Computed surface energy and mean nearest-neighbour distance for a set of films that contain titanium

We calculated the surface energy and mean nearest-neighbour distance of 10 films that contain titanium at the PET-OMAD-S level with UPET. The values are listed in the table below.

| crystal | crystal structure | film | surface energy (J/m²) | mean nearest-neighbour distance (Å) |
|---|---|---|---|---|
| TiPtSiGe(010) | Pmc2_1 | 19.6 Å | 1.621 | 2.4825 |
| TiTa2NbC4(11-20) | R3m | 4.7 Å | 3.716 | 2.1368 |
| ZrTiO4(010) | P2_12_12 | 12.8 Å | 1.212 | 1.9081 |
| Zr2Ti2NbN5(010) | Immm | 8.8 Å | 1.215 | 2.1250 |
| TiNbMo2(010) | Imm2 | 4.4 Å | 2.473 | 2.5779 |
| TiNbCN(11-20) | R3m | 9.3 Å | 3.121 | 2.0707 |
| MgTiAu2Ge2(11-20) | R3m | 8.6 Å | 1.247 | 2.6011 |
| TiB2(11-20) | P6/mmm | 9.1 Å | 4.034 | 1.9215 |
| TiMoC(100) | I-4m2 | 4.3 Å | 2.232 | 2.0457 |
| TiTaAl2Ru4(11-20) | R-3m | 10.7 Å | 2.746 | 2.5762 |

The surface energy ranges from 1.212 J/m² for ZrTiO4(010) to 4.034 J/m² for TiB2(11-20). For the crystals considered here, knowing the mean nearest-neighbour distance gives little indication of the surface energy. Of the crystals listed, 3 contain carbon. Their surface energy averages 3.023 J/m², whereas the remaining crystals average 2.078 J/m².